In the table, calculated values of the elastic constant C12, mean nearest-neighbour distance and formation energy are given for 10 crystals that contain potassium. The calculations were performed with MACE 0.3.16 at the MACE-MPA-0 level.

| crystal | structure | C12 (GPa) | mean nearest-neighbour distance (Å) | formation energy (eV/atom) |
|---|---|---|---|---|
| KRu2S6 | Fd-3m | 40.47 | 2.4441 | -0.194 |
| K6BiAs | P4/mmm | 3.31 | 3.6127 | -0.302 |
| KFeNiAs2 | I-4m2 | 32.37 | 2.5469 | -0.348 |
| KLi2PS4 | I-42m | 23.87 | 2.3150 | -0.977 |
| KSbO2 | R-3m | 67.80 | 2.4963 | -1.347 |
| KGdTe2 | R-3m | 13.54 | 3.2467 | -1.448 |
| K3ICl2 | P-6m2 | 13.96 | 3.2894 | -1.863 |
| K2TaRuO6 | Fm-3m | 87.66 | 2.1483 | -2.067 |
| K3Ta2NbO9 | P4/mmm | 73.44 | 2.1838 | -2.741 |
| KBa2Ta3O9 | P-3m1 | 107.63 | 2.2138 | -2.962 |

A tendency is observed for the mean nearest-neighbour distance to be smaller where the elastic constant C12 is higher. A departure from this tendency is seen for KSbO2 and KLi2PS4. Although the elastic constant C12 of KSbO2 (67.80 GPa) is higher than that of KLi2PS4 (23.87 GPa), its mean nearest-neighbour distance is larger, at 2.4963 Å against 2.3150 Å.

The mean elastic constant C12 is 84.13 GPa for the 4 crystals that contain oxygen and 21.25 GPa for those that do not. The elastic constant C12 ranges from 3.31 GPa for K6BiAs to 107.63 GPa for KBa2Ta3O9.